### A survey of Poisson's ratio and transverse speed of sound in crystals of four elements

Listed below are 9 crystals of four elements together with their Poisson's ratio and transverse speed of sound, as calculated with PET-OMAD-S in UPET.

| crystal | Poisson's ratio | transverse speed of sound (km/s) |
|---|---|---|
| TiPtSiGe (Pm) | 0.345 | 2.355 |
| In3Ag3TeSe5 (Cm) | 0.324 | 1.835 |
| CsRb3Pd2C4 (Cm) | 0.324 | 1.800 |
| GaInBiAs (R3m) | 0.306 | 1.764 |
| LiYInP2 (Pmmm) | 0.298 | 2.494 |
| AlIn5Sb4As2 (Pm) | 0.293 | 2.010 |
| Ge2Sn2TeSe3 (P4/mmm) | 0.286 | 1.958 |
| CsK3Pd2Cl8 (Fmmm) | 0.255 | 1.597 |
| TaVSi2As2 (P4mm) | 0.222 | 3.631 |

The Poisson's ratio spans a range from 0.222 for TaVSi2As2 to 0.345 for TiPtSiGe. No clear connection between the Poisson's ratio and the transverse speed of sound emerges from these data.

Calculations of this kind do not tell us whether all of these crystals can be made, and some of them exist only on paper.